# Maximum zone-centre phonon frequency without LO shift, minimum optical phonon frequency and Debye temperature computed for crystals of three elements

SevenNet was used to calculate the maximum zone-centre phonon frequency without LO shift, minimum optical phonon frequency and Debye temperature of 6 crystals of three elements with SevenNet-0, and the results were entered in the table.

| crystal | structure | max. phonon at Γ, no LO shift (cm⁻¹) | min. optical phonon at Γ (cm⁻¹) | elastic Debye temperature (K) |
|---|---|---|---|---|
| GeSnO4 | Cmmm | 756.7 | 133 | 583 |
| Al2NiCu | Cm | 320.7 | 112 | 337 |
| Co3Ni4Ag | P2/m | 256.7 | 88 | 381 |
| TiTaW2 | P4mm | 216.9 | 79 | 161 |
| Al5BAs6 | Pmm2 | 561.0 | 64 | 356 |
| Ta2NbC3 | Amm2 | 585.2 | 56 | 450 |

The highest Debye temperature was calculated for GeSnO4, at 583 K, and the lowest Debye temperature for TiTaW2, at 161 K. The table showed a tendency for crystals of higher Debye temperature to have a higher maximum zone-centre phonon frequency without LO shift. Compared with Al2NiCu, Co3Ni4Ag had a higher Debye temperature, 381 K against 337 K, but a lower maximum zone-centre phonon frequency without LO shift, 256.7 cm⁻¹ against 320.7 cm⁻¹, contrary to the tendency.